**Table of electron affinity, ionisation energy and band gap for films that contain germanium**

Calculations with LDA in CP2K provided the electron affinity, ionisation energy and band gap of the 7 films that contain germanium in the table. The structures used in these calculations had previously been relaxed with PBE.

| crystal | crystal structure | film | electron affinity (eV) | ionisation energy (eV) | band gap (eV) |
|---|---|---|---|---|---|
| ZrGeTe4(110) | Cmc2_1 | 7.7 Å | 4.6 | 4.961 | 0.4 |
| Si3GeC2(100) | Imm2 | 9.7 Å | 4.8 | 5.340 | 0.5 |
| Sc2GeTe3Se(100) | Imm2 | 8.7 Å | 4.5 | 5.038 | 0.5 |
| Ge3N4(0001) | P6_3/m | 7.8 Å | 5.6 | 6.181 | 0.6 |
| Si4Ge(100) | C2/m | 11.3 Å, H-capped | 3.7 | 4.799 | 1.1 |
| GeSnO4(100) | P-42_1m | 9.3 Å | 7.0 | 8.220 | 1.2 |
| Si2Ge(001) | C2/m | 4.5 Å, H-capped | 3.2 | 4.892 | 1.7 |

GeSnO4(100) has the highest ionisation energy of all entries, 8.220 eV, while Si4Ge(100) has the lowest ionisation energy, 4.799 eV. In general, the electron affinity is larger where the ionisation energy is higher.

Compared with ZrGeTe4(110), Sc2GeTe3Se(100) has a higher ionisation energy (5.038 eV against 4.961 eV) and nevertheless a smaller electron affinity (4.5 eV against 4.6 eV). The mean ionisation energy is 5.010 eV over the 3 entries that contain silicon and 6.100 eV over all other entries.